We calculated effective electron mass and minimum direct gap for 11 crystals of four elements with LDA, using Quantum ESPRESSO 7.5, and put the results in the table below. Before any of this, the crystal structures were relaxed using PBE. The mean atomic mass follows directly from the chemical formula, so no calculation was needed for it.

\begin{tabular}{lrrr}
\hline
crystal & mean atomic mass (u) & electron mass (mₑ) & minimum direct gap (eV) \\
\hline
ZrHfGe2O8 (I-4m2) & 45.2 & 0.487 & 3.99 \\
Cs2ZrZn3F12 (R-3m) & 43.4 & 0.518 & 3.60 \\
Mg2TiSiO6 (R3) & 22.1 & 2.030 & 3.37 \\
Ba2Hf2H3N3 (P-4m2) & 67.7 & 0.381 & 1.77 \\
YBi2ClO4 (P4/mmm) & 75.8 & 0.262 & 1.53 \\
Y2ScInN4 (R3m) & 49.2 & 0.376 & 1.44 \\
Sc2AlInN4 (P2/m) & 36.0 & 0.510 & 1.44 \\
MgZnCdS3 (P3m1) & 49.7 & 0.153 & 1.38 \\
LiCuIBr (R3m) & 69.3 & 0.221 & 1.03 \\
Al3GaP2N2 (Pm) & 30.1 & 0.229 & 0.67 \\
ZnCdSeS (Pmm2) & 72.2 & 0.076 & 0.61 \\
\hline
\end{tabular}

In most cases, a crystal with a larger effective electron mass also has a larger minimum direct gap. It doesn't hold for Mg2TiSiO6 compared with ZrHfGe2O8. Its effective electron mass is larger (2.030 mₑ against 0.487 mₑ), yet its minimum direct gap, at 3.37 eV, is smaller than that of ZrHfGe2O8, at 3.99 eV.

Likewise, for Sc2AlInN4 and Ba2Hf2H3N3 the effective electron mass is larger for Sc2AlInN4 (0.510 mₑ vs. 0.381 mₑ), while the minimum direct gap of Sc2AlInN4 is smaller, 1.44 eV against 1.77 eV. Of the crystals listed, 3 contain oxygen. Their effective electron mass averages 0.926 mₑ, against 0.308 mₑ for the remaining ones. If you only looked at effective electron mass, you'd call Cs2ZrZn3F12 (0.518 mₑ) and Sc2AlInN4 (0.510 mₑ) alike. Their minimum direct gap of 3.60 eV and 1.44 eV says otherwise.